## Mean nearest-neighbour distance and density for a set of crystals that contain tin

The values below are calculated, not measured. They give the mean nearest-neighbour distance and density of 15 crystals that contain tin, from PET-MAD-S 1.6 runs in UPET. The mean atomic mass is not a calculated result. It follows from the formula.

| crystal | mean atomic mass (u) | mean nearest-neighbour distance (Å) | density (g/cm³) |
|---|---|---|---|
| Si7Sn (Pmm2) | 39.4 | 2.384 | 3.0 |
| Sr3SnO (Pm-3m) | 79.5 | 2.791 | 4.8 |
| Si2Ge3Sn5 (Cm) | 86.8 | 2.570 | 5.1 |
| CdAg2SnSe2S2 (Aem2) | 83.6 | 2.492 | 5.2 |
| SiGe6Sn5 (P31m) | 88.1 | 2.550 | 5.3 |
| Ge5Sn7 (Cm) | 99.5 | 2.633 | 5.5 |
| SrCaSn2O6 (Fm-3m) | 46.1 | 2.188 | 5.8 |
| TiMo2SnSe8 (C2/m) | 82.5 | 2.567 | 5.8 |
| SiGe2SnO8 (Immm) | 35.0 | 1.842 | 6.0 |
| HfSnSe4 (Cmmm) | 102.2 | 2.631 | 6.4 |
| Sn2Pb2TeSe2S (P4/mmm) | 121.2 | 2.993 | 6.9 |
| PdSn4 (Ccce) | 116.3 | 2.805 | 8.0 |
| AuSn3 (P4/mmm) | 138.3 | 2.809 | 8.7 |
| AuSn (rock salt) | 157.8 | 2.860 | 11.2 |
| Pt2SiSn (Pmn2_1) | 134.2 | 2.540 | 12.9 |

The mean nearest-neighbour distance ranges from 1.842 Å for SiGe2SnO8 to 2.993 Å for Sn2Pb2TeSe2S. The mean atomic mass and the mean nearest-neighbour distance tend to rise together. A higher mean atomic mass usually comes with a larger mean nearest-neighbour distance. Among the departures from this tendency is Pt2SiSn. Its mean atomic mass of 134.2 u exceeds the 79.5 u of Sr3SnO, whereas its mean nearest-neighbour distance (2.540 Å) is smaller than the 2.791 Å found for Sr3SnO.